I calculated the minimum direct gap, formation energy and lattice parameter a of 6 crystals of space group R3m that contain selenium with r2SCAN+D3(BJ)-ATM, using the unnamed plane-wave code, and collect the results in the table below.

```
crystal   minimum direct gap (eV)  formation energy (eV/atom)   a (Å)
Cd5Te4Se                     0.86                     -0.5651  4.5578
GaInSe2                      0.92                     -0.6454  3.8839
Ga2TeSe                      0.92                     -0.5215  3.9261
Zn5Te4Se                     1.20                     -0.5827  4.2464
MoTeSe                       1.37                     -0.5049  3.4265
WSe2                         1.69                     -0.6188  3.3046
```

Crystals with a larger minimum direct gap tend to have a smaller lattice parameter a, although the trend is not strict. This does not hold for Zn5Te4Se and GaInSe2. Although Zn5Te4Se has the larger minimum direct gap (1.20 eV against 0.92 eV), its lattice parameter a (4.2464 Å) is larger than that of GaInSe2 (3.8839 Å). At 4.5578 Å, the lattice parameter a of Cd5Te4Se is the largest in the table. The smallest lattice parameter a, 3.3046 Å, belongs to WSe2.